### Crystals of four elements compared by density and volume per atom

For 12 crystals of four elements, the table gives the density and volume per atom that SevenNet-l3i5+D3(BJ) calculations in SevenNet 0.13.0 yield. The mean atomic mass in the table follows from the formula rather than from the calculations.

```json
[
  {"crystal": "K2CaH2Cl2 (P4/mmm)", "mean atomic mass (u)": 27.31, "density (g/cm³)": 1.71, "volume per atom (Å³)": 26.47},
  {"crystal": "Li2CdGeSe4 (I-42m)", "mean atomic mass (u)": 64.35, "density (g/cm³)": 4.46, "volume per atom (Å³)": 23.94},
  {"crystal": "TiSnPb2O6 (P4/mmm)", "mean atomic mass (u)": 67.70, "density (g/cm³)": 8.63, "volume per atom (Å³)": 13.03},
  {"crystal": "SrTi2PbO6 (I-42m)", "mean atomic mass (u)": 48.65, "density (g/cm³)": 6.67, "volume per atom (Å³)": 12.11},
  {"crystal": "YSc5In2N8 (R3m)", "mean atomic mass (u)": 40.96, "density (g/cm³)": 5.66, "volume per atom (Å³)": 12.02},
  {"crystal": "YGa2InO6 (R3)", "mean atomic mass (u)": 43.92, "density (g/cm³)": 6.17, "volume per atom (Å³)": 11.82},
  {"crystal": "ScGaIn2N4 (R-3m)", "mean atomic mass (u)": 50.04, "density (g/cm³)": 7.14, "volume per atom (Å³)": 11.64},
  {"crystal": "AlGa2InO6 (Cm)", "mean atomic mass (u)": 37.72, "density (g/cm³)": 5.53, "volume per atom (Å³)": 11.34},
  {"crystal": "Ga3B3AsN5 (Cm)", "mean atomic mass (u)": 32.21, "density (g/cm³)": 4.84, "volume per atom (Å³)": 11.06},
  {"crystal": "Hf2SiGeO8 (Pm)", "mean atomic mass (u)": 48.81, "density (g/cm³)": 7.65, "volume per atom (Å³)": 10.59},
  {"crystal": "GaInB2N4 (P-42m)", "mean atomic mass (u)": 32.77, "density (g/cm³)": 5.92, "volume per atom (Å³)": 9.20},
  {"crystal": "NaLiAl2O4 (C2/m)", "mean atomic mass (u)": 18.49, "density (g/cm³)": 3.48, "volume per atom (Å³)": 8.82}
]
```

In most cases, a crystal with a higher mean atomic mass also shows a higher density. Li2CdGeSe4 runs against this tendency: its mean atomic mass is higher than that of YGa2InO6 (64.35 u against 43.92 u), yet its density is lower (4.46 g/cm³ against 6.17 g/cm³). Each atom in Li2CdGeSe4 occupies 23.94 Å³, compared with 11.82 Å³ in YGa2InO6. This larger volume per atom outweighs the heavier atoms of Li2CdGeSe4 and makes it the less dense crystal. Of all entries, TiSnPb2O6 has the highest density, at 8.63 g/cm³, and K2CaH2Cl2 the lowest density, at 1.71 g/cm³.

Calculations of this kind do not show whether all of these crystals can be made, and some of them exist only on paper.